For 11 crystals of two elements, we calculated the volume per atom and density with vdW-DF3-opt2, using Quantum ESPRESSO, and the results are collected in the table below. The column for mean atomic mass is derived from each formula and does not depend on the calculations.

| crystal | structure | volume per atom (Å³) | mean atomic mass (u) | density (g/cm³) |
|---|---|---|---|---|
| BN | P6_3/mmc | 8.864 | 12.41 | 2.3 |
| BP | zinc blende | 11.703 | 20.89 | 3.0 |
| Ti3C2 | P-3m1 | 11.899 | 33.52 | 4.7 |
| NbO2 | C2/m | 13.545 | 41.63 | 5.1 |
| InSe | R3m | 29.618 | 96.90 | 5.4 |
| ZrO2 | Pca2_1 | 11.361 | 41.07 | 6.0 |
| Ga2O3 | R-3c | 9.822 | 37.49 | 6.3 |
| Bi4Se3 | R-3m | 30.466 | 153.26 | 8.4 |
| MoB | Cmcm | 10.286 | 53.38 | 8.6 |
| HfO2 | Pca2_1 | 11.122 | 70.16 | 10.5 |
| Au5Sn | R32 | 18.403 | 183.93 | 16.6 |

The highest density in the table belongs to Au5Sn (16.6 g/cm³), and the lowest belongs to BN (2.3 g/cm³). As a rule, though not without exceptions, a higher density goes along with a higher mean atomic mass in this set. Compare Ga2O3 with NbO2. The density is higher for Ga2O3 (6.3 g/cm³ against 5.1 g/cm³), but the mean atomic mass of Ga2O3 is lower (37.49 u against 41.63 u). That NbO2 is less dense than Ga2O3 despite its heavier atoms is explained by the room they occupy, 13.545 Å³ per atom against 9.822 Å³. The same kind of exception also appears for MoB and InSe, where the higher density belongs to MoB (8.6 g/cm³ against 5.4 g/cm³) and yet the mean atomic mass of MoB is lower, at 53.38 u compared with 96.90 u for InSe. The lower density of InSe compared with MoB, despite its heavier atoms, follows from its volume per atom of 29.618 Å³, which exceeds the 10.286 Å³ of MoB.